Crystals of space group Imm2: mean nearest-neighbour distance and formation energy

The table lists the mean nearest-neighbour distance and formation energy of 9 crystals of space group Imm2, calculated with PBEsol in VASP 6.6.1. Mean atomic masses come straight from the formula, not from the calculations.

| crystal | mean nearest-neighbour distance (Å) | formation energy (eV/atom) | mean atomic mass (u) |
|---|---|---|---|
| Si7Ge3Sn4 | 2.47 | 0.1081 | 64 |
| SiGe4Sn | 2.48 | 0.0607 | 73 |
| GaIn2Bi3 | 2.80 | 0.0591 | 154 |
| ScTaNb2Mn2 | 2.63 | −0.0242 | 87 |
| In2GeTe2S2 | 2.59 | −0.2086 | 89 |
| AlIn4AsP4 | 2.51 | −0.2539 | 69 |
| AlGa4AsP4 | 2.37 | −0.4073 | 50 |
| ScIn2SbTe3Se3 | 2.83 | −0.4519 | 102 |
| SrCaSn2Se6 | 2.76 | −0.8539 | 84 |

In most cases, a crystal with a higher mean atomic mass also has a larger mean nearest-neighbour distance. Compare In2GeTe2S2 with SrCaSn2Se6. The mean atomic mass of In2GeTe2S2 is higher (89 u against 84 u), while its mean nearest-neighbour distance is smaller (2.59 Å against 2.76 Å).